# The maximum zone-centre phonon frequency without LO shift and density of crystals of space group P-1 from calculation

Below are the maximum zone-centre phonon frequency without LO shift and density of 9 crystals of space group P-1, obtained from MACE-MPA-0+D3(BJ) calculations in MACE 0.3.16. Unlike the other columns, the mean atomic mass comes from the formula, not from the calculations.

| crystal | max. phonon at Γ, no LO shift (cm⁻¹) | mean atomic mass (u) | density (g/cm³) |
|---|---|---|---|
| In8SiGeO16 | 751.72 | 49.0 | 6.1 |
| H5SeC9ClO | 3139.19 | 14.3 | 2.0 |
| Ba2LaRuO6 | 720.50 | 61.1 | 6.4 |
| KBH8O7 | 3605.08 | 10.0 | 1.7 |
| HgSbS3 | 377.12 | 83.7 | 5.5 |
| Sn3Se2S4 | 301.06 | 71.4 | 5.1 |
| RbBH8O7 | 3532.79 | 12.7 | 2.1 |
| LiBH8O7 | 3654.70 | 8.1 | 1.7 |
| Sb2Te2Se | 184.18 | 115.5 | 6.4 |

- The maximum zone-centre phonon frequency without LO shift broadly decreases as the mean atomic mass increases across the table.
- The trend does not hold for HgSbS3 relative to Sn3Se2S4. The mean atomic mass is higher for HgSbS3 (83.7 u) than for Sn3Se2S4 (71.4 u), while the maximum zone-centre phonon frequency without LO shift is higher for HgSbS3 (377.12 cm⁻¹) than for Sn3Se2S4 (301.06 cm⁻¹).
- Among these crystals, the maximum zone-centre phonon frequency without LO shift is highest for LiBH8O7 (3654.70 cm⁻¹) and lowest for Sb2Te2Se (184.18 cm⁻¹).
- A mean maximum zone-centre phonon frequency without LO shift of 3482.94 cm⁻¹ is found for the 4 crystals that contain hydrogen, compared with 466.92 cm⁻¹ for all others.